The table below lists the effective electron mass and mean nearest-neighbour distance of 14 sheets that contain tellurium, all calculated with PBE+D3(BJ) in GPAW.

```json
[
  {"crystal": "Sb2TeSeS", "form": "2 layers", "electron mass (mₑ)": 0.120, "mean nearest-neighbour distance (Å)": 2.852},
  {"crystal": "BiTeCl", "form": "single layer", "electron mass (mₑ)": 0.151, "mean nearest-neighbour distance (Å)": 2.968},
  {"crystal": "Bi2Te2Se", "form": "single layer", "electron mass (mₑ)": 0.095, "mean nearest-neighbour distance (Å)": 3.014},
  {"crystal": "In6TeSe4S", "form": "2 layers", "electron mass (mₑ)": 0.160, "mean nearest-neighbour distance (Å)": 2.679},
  {"crystal": "Al2TeSe", "form": "2 layers", "electron mass (mₑ)": 0.426, "mean nearest-neighbour distance (Å)": 2.550},
  {"crystal": "In6Te3Se2S", "form": "single layer", "electron mass (mₑ)": 0.298, "mean nearest-neighbour distance (Å)": 2.717},
  {"crystal": "BiSbTe2S", "form": "2 layers", "electron mass (mₑ)": 0.088, "mean nearest-neighbour distance (Å)": 2.925},
  {"crystal": "Mo2TeS3", "form": "2 layers", "electron mass (mₑ)": 0.926, "mean nearest-neighbour distance (Å)": 2.450},
  {"crystal": "Mo2TeSe2S", "form": "single layer", "electron mass (mₑ)": 0.630, "mean nearest-neighbour distance (Å)": 2.493},
  {"crystal": "In4TeSe2S", "form": "2 layers", "electron mass (mₑ)": 0.168, "mean nearest-neighbour distance (Å)": 2.638},
  {"crystal": "Bi2Te2S", "form": "single layer", "electron mass (mₑ)": 0.097, "mean nearest-neighbour distance (Å)": 3.006},
  {"crystal": "VReTeS3", "form": "single layer", "electron mass (mₑ)": 0.568, "mean nearest-neighbour distance (Å)": 2.406},
  {"crystal": "WMoTeSe3", "form": "2 layers", "electron mass (mₑ)": 0.565, "mean nearest-neighbour distance (Å)": 2.560},
  {"crystal": "Bi2Sb2Te2Se3S", "form": "single layer", "electron mass (mₑ)": 0.108, "mean nearest-neighbour distance (Å)": 2.841}
]
```

In general, a larger mean nearest-neighbour distance goes along with a smaller effective electron mass in this set. The tendency does not hold for every pair. BiTeCl has the larger mean nearest-neighbour distance (2.968 Å against 2.841 Å for Bi2Sb2Te2Se3S), yet its effective electron mass of 0.151 mₑ is larger than that of Bi2Sb2Te2Se3S, at 0.108 mₑ. The mean nearest-neighbour distance is largest for Bi2Te2Se, at 3.014 Å, and smallest for VReTeS3, at 2.406 Å.